# Crystals of space group P3m1 compared by formation energy and elastic constant C44

The table lists the formation energy and elastic constant C44 of 12 crystals of space group P3m1, which we calculate with SevenNet-0 in SevenNet 0.13.0. These calculations leave open whether all the crystals can be made, since some of them are known only from theory.

```json
[
  {"crystal": "AlCoCu", "formation energy (eV/atom)": -0.076, "C44 (GPa)": 56.61},
  {"crystal": "AlCoAu", "formation energy (eV/atom)": -0.094, "C44 (GPa)": 48.16},
  {"crystal": "ZnIn6GeN8", "formation energy (eV/atom)": 0.021, "C44 (GPa)": 46.09},
  {"crystal": "Co3NiSiSn", "formation energy (eV/atom)": -0.202, "C44 (GPa)": 35.60},
  {"crystal": "Li3LaAsP", "formation energy (eV/atom)": -1.020, "C44 (GPa)": 31.30},
  {"crystal": "Al2CuPt", "formation energy (eV/atom)": -0.297, "C44 (GPa)": 28.96},
  {"crystal": "Al2SbAs", "formation energy (eV/atom)": -0.315, "C44 (GPa)": 21.76},
  {"crystal": "Ga3CoCu", "formation energy (eV/atom)": -0.220, "C44 (GPa)": 21.21},
  {"crystal": "MgCu3O4", "formation energy (eV/atom)": -0.995, "C44 (GPa)": 16.69},
  {"crystal": "TiGaInAs3", "formation energy (eV/atom)": -0.301, "C44 (GPa)": 12.18},
  {"crystal": "Zn2TeSe", "formation energy (eV/atom)": -0.583, "C44 (GPa)": 11.51},
  {"crystal": "NaAlTe2", "formation energy (eV/atom)": -0.565, "C44 (GPa)": 2.07}
]
```

Crystals with a higher formation energy tend to have a higher elastic constant C44 as well, although the trend is not strict. TiGaInAs3 departs from this trend: its formation energy is higher than that of Li3LaAsP (-0.301 eV/atom against -1.020 eV/atom), yet its elastic constant C44 is lower (12.18 GPa against 31.30 GPa). The formation energy ranges from -1.020 eV/atom for Li3LaAsP to 0.021 eV/atom for ZnIn6GeN8.